## Density of states near the Fermi level and work function in films that contain nickel

The table below lists 10 films that contain nickel. For each crystal it gives the density of states near the Fermi level and work function. All values were calculated with PBE in VASP 6.6.1. The crystal structures were relaxed before these calculations. This was done with another method, LDA.

| crystal | crystal structure | film | DOS within 0.2 eV of the Fermi level (states/eV per atom) | work function (eV) |
|---|---|---|---|---|
| TiNi(001) | Cmcm | 9.2 Å | 0.795 | 3.900 |
| Ni4Si2GeSn(100) | – | 9 Å, Sn at the surface | 0.345 | 4.273 |
| InNi4Sb(11-20) | P-6m2 | 4.2 Å | 1.071 | 4.465 |
| Ni2SiGe(100) | – | 9 Å, Ge at the surface | 0.356 | 4.582 |
| NiGe(100) | Pnma | 10.5 Å | 0.431 | 4.592 |
| CoNiSiGe(110) | P4mm | 8.9 Å | 0.592 | 4.758 |
| Ni4PdSi2Ge(100) | – | 9 Å, Pd at the surface | 0.492 | 4.780 |
| NiSe(10-10) | NiAs type | 12.5 Å | 0.632 | 4.963 |
| NiMo2B2(010) | Immm | 4.5 Å | 0.313 | 4.976 |
| Ni4PtSi2Ge(100) | – | 9 Å, Pt at the surface | 0.482 | 4.995 |

Which crystal has the largest work function? The answer is Ni4PtSi2Ge(100), with 4.995 eV. The smallest work function is found for TiNi(001), with 3.900 eV. The density of states near the Fermi level does not rise or fall in any clear way with the work function. For these crystals, the two seem unrelated. Compare NiSe(10-10) and NiMo2B2(010). Their work function is almost the same, 4.963 eV and 4.976 eV. Their density of states near the Fermi level is clearly different, 0.632 states/eV per atom and 0.313 states/eV per atom.